For 17 crystals of space group I-4 that contain phosphorus, we calculated the Young's moduli. The calculations used PBEsol and were carried out in VASP. No calculation was needed for the mean atomic mass. The chemical formula fixes it.

| crystal | Young's modulus (GPa) | mean atomic mass (u) |
|---|---|---|
| MgCdGe2P4 | 86.73 | 50.73 |
| Na2CuPS4 | 26.91 | 33.59 |
| In5AsP4 | 80.53 | 77.29 |
| Al4GaP5 | 119.48 | 33.25 |
| Be2GeSnP4 | 139.62 | 41.66 |
| Cd2SnPbP4 | 71.24 | 84.33 |
| Mg2SiPbP4 | 70.08 | 50.97 |
| MgCdSi2P4 | 94.62 | 39.60 |
| Al4SbAs2P | 95.36 | 51.31 |
| BPO4 | 131.63 | 17.63 |
| Al5AsP4 | 113.29 | 33.37 |
| Mg2SiGeP4 | 81.58 | 34.15 |
| ZnBeGeSnP4 | 124.43 | 48.70 |
| Ga5AsP4 | 127.08 | 54.74 |
| Be2SiSnP4 | 143.52 | 36.09 |
| AlPO4 | 46.20 | 20.33 |
| Cd2SiSnP4 | 88.90 | 61.94 |

The Young's modulus is highest for Be2SiSnP4 (143.52 GPa) and lowest for Na2CuPS4 (26.91 GPa). Sorting the crystals by Young's modulus does not sort them by mean atomic mass in any recognisable way. The Young's modulus barely separates In5AsP4 (80.53 GPa) from Mg2SiGeP4 (81.58 GPa). The mean atomic mass does, at 77.29 u and 34.15 u. Among the crystals, 3 contain beryllium. Their mean Young's modulus is 135.86 GPa, compared with 88.12 GPa for the others.